## Minimum optical phonon frequency, elastic constant C12 and entropy at 298 K of crystals that contain barium

Each of the 9 crystals that contain barium below appears with its minimum optical phonon frequency, elastic constant C12 and entropy at 298 K. The values come from calculations with PET-OMAD-S in UPET 0.3.1.

| crystal | structure | min. optical phonon at Γ (cm⁻¹) | C12 (GPa) | entropy at 298 K (J/(K·mol of atoms)) |
|---|---|---|---|---|
| BaSi2 | CdI2 type | 140.35 | 36.07 | 32.3 |
| Ba2HfTiO6 | Fm-3m | 116.84 | 95.58 | 24.0 |
| Ba2ZnWO6 | Fm-3m | 104.37 | 110.58 | 25.1 |
| BaAlGeH | P3m1 | 103.46 | 31.29 | 27.9 |
| BaMg2As2 | P-3m1 | 91.12 | 28.97 | 35.0 |
| BaRu2As2 | I4/mmm | 82.09 | 62.49 | 35.2 |
| BaAgAs | P6_3/mmc | 62.43 | 35.61 | 45.6 |
| BaPd2P2 | I4/mmm | 61.58 | 80.22 | 37.1 |
| Ba2CuBrO2 | R-3m | 40.61 | 37.66 | 36.7 |

Ba2HfTiO6 has the lowest entropy at 298 K of the set and BaAgAs the highest, with 24.0 J/(K·mol of atoms) and 45.6 J/(K·mol of atoms). A higher entropy at 298 K usually goes with a lower minimum optical phonon frequency, although the trend is not strict. BaSi2 and Ba2ZnWO6 run against this trend: BaSi2 has the higher entropy at 298 K (32.3 J/(K·mol of atoms) against 25.1 J/(K·mol of atoms)), yet its minimum optical phonon frequency is higher, 140.35 cm⁻¹ against 104.37 cm⁻¹. The comparison of BaAgAs with Ba2CuBrO2 gives a further counterexample. Here BaAgAs has the higher entropy at 298 K (45.6 J/(K·mol of atoms) against 36.7 J/(K·mol of atoms)), and its minimum optical phonon frequency nonetheless is higher (62.43 cm⁻¹ against 40.61 cm⁻¹). The 3 crystals that contain arsenic have a mean entropy at 298 K of 38.6 J/(K·mol of atoms), the others one of 30.5 J/(K·mol of atoms).